### Results for crystals that contain gallium: volume per atom, band gap and formation energy

We calculated the volume per atom, band gap and formation energy of 10 crystals that contain gallium with SOGGA, running VASP, and the values are set out in the table below.

```
crystal	structure	volume per atom (Å³)	band gap (eV)	formation energy (eV/atom)
Al4GaCu5	P4/mmm	13.0	0.00	-0.138
GaInCuAgSe4	I-4	23.9	0.00	-0.376
Hf3GaN2	Immm	13.9	0.00	-1.156
Ga2SbAsN2	P3m1	16.9	0.00	0.176
Ga6As5N	P31m	20.1	0.00	-0.256
Al3GaIn2As6	P3m1	24.3	0.32	-0.239
GaAgTe2	I-42d	29.4	0.34	-0.189
Ga2AsN	Cm	16.0	0.46	-0.281
NaGa2AgTe4	I-4	31.3	0.75	-0.307
NaGaSe2	I-42d	25.6	1.73	-0.783
```

In most cases, a crystal with a larger volume per atom than another also had a larger band gap. An exception was found in GaInCuAgSe4 and Ga2AsN. Although the volume per atom was larger for GaInCuAgSe4 (23.9 Å³) than for Ga2AsN (16.0 Å³), the band gap of GaInCuAgSe4 was smaller: 0.00 eV against 0.46 eV. Splitting the table into the 3 crystals that contain silver and the rest gave mean values of the volume per atom of 28.2 Å³ and 18.5 Å³, respectively. Among the crystals of the table, NaGa2AgTe4 had the largest volume per atom, at 31.3 Å³, and Al4GaCu5 the smallest, at 13.0 Å³.